This table summarizes formation energy, mean nearest-neighbour distance and density of 8 crystals of space group P-3m1 that contain nitrogen, as computed at the rev-vdW-DF2 level with Quantum ESPRESSO. The mean atomic mass is not a calculated result but follows from the formula.

```
crystal  mean atomic mass (u)  formation energy (eV/atom)  mean nearest-neighbour distance (Å)  density (g/cm³)
In2PN                   68.66                      0.3643                               2.5051            6.717
Ga2PN                   46.11                      0.2647                               2.3044            5.733
InBN2                   38.41                      0.2388                               1.8401            4.698
B2PN                    16.65                      1.0998                               1.9310            3.524
Al2PN                   24.74                     -0.3668                               2.2164            3.452
AlP2N3                  21.83                     -0.0129                               1.8178            2.913
AlB2N3                  15.10                     -0.5883                               1.5965            2.301
AlBN2                   16.45                     -0.5125                               1.6628            2.199
```

Mean nearest-neighbour distances range from 1.5965 Å for AlB2N3 to 2.5051 Å for In2PN. The data show a tendency for mean atomic mass to be higher where mean nearest-neighbour distance is larger.

An exception is B2PN, whose mean nearest-neighbour distance of 1.9310 Å exceeds that of InBN2 (1.8401 Å), yet whose mean atomic mass (16.65 u) is lower than that of InBN2 (38.41 u). The series B2PN 1.9310 Å, Al2PN 2.2164 Å, Ga2PN 2.3044 Å, In2PN 2.5051 Å shows mean nearest-neighbour distance growing with every step down the group.